## Defect formation energy and outward shift of the neighbours in a set of point defects in crystals that contain tantalum

The table below lists defect formation energy and outward shift of the neighbours for 17 point defects in crystals that contain tantalum, all calculated with PBEsol in Quantum ESPRESSO 7.5.

| crystal | crystal structure | defect | defect formation energy (eV) | mean outward shift of neighbours (Å) |
|---|---|---|---|---|
| Ta | bcc | Ta vacancy, cell of 31 atoms | 3.038 | -0.15 |
| Ta3NbO10 | P1 | O vacancy (site 1 of 10), cell of 27 atoms | 6.388 | -0.11 |
| TaVO4 | Cmmm | O vacancy (next to 2 Ta and 1 V), cell of 23 atoms | 6.165 | -0.07 |
| TaW6Mo | P2/m | Ta vacancy, cell of 31 atoms | 4.031 | -0.05 |
| TaInSe2 | P-6m2 | In vacancy, cell of 35 atoms | 0.746 | -0.05 |
| TaWC2 | Pmm2 | W-on-Ta antisite, cell of 32 atoms | -0.071 | -0.03 |
| TaMoN2 | P-6m2 | Ta-on-Mo antisite, cell of 36 atoms | -1.955 | -0.01 |
| TaCoW2 | F-43m | W vacancy (next to 4 Co and 4 W), cell of 31 atoms | 2.629 | 0.01 |
| TaNbC2 | P4/mmm | Nb-on-Ta antisite, cell of 32 atoms | 0.089 | 0.01 |
| K2TaNbO6 | Fm-3m | K vacancy, cell of 39 atoms | 4.428 | 0.02 |
| TaC | rock salt | C vacancy, cell of 31 atoms | 0.723 | 0.04 |
| Ta5NbN6 | P-6 | Ta vacancy (site 2 of 4), cell of 35 atoms | 4.277 | 0.06 |
| Hf2Ta3C5 | C2/m | Ta vacancy (site 2 of 2), cell of 29 atoms | 5.842 | 0.08 |
| TiTaNbC3 | Imm2 | C vacancy (site 2 of 3), cell of 29 atoms | 0.505 | 0.09 |
| TaNbO5 | Pmc2_1 | Ta vacancy, cell of 27 atoms | 18.594 | 0.10 |
| TaS2 | – | S-on-Ta antisite, sheet, cell of 36 atoms | 0.939 | 0.10 |
| TiTaC2 | P4/mmm | C vacancy (next to 2 Ta and 4 Ti), cell of 31 atoms | 0.723 | 0.11 |

Comparing outward shift of the neighbours with defect formation energy across the table, I don't see a clear pattern. The 4 crystals that contain oxygen have a mean defect formation energy of 8.894 eV, the others one of 1.655 eV.

For these defects, the charge is neutral and the reference for exchanged atoms is the pure elements.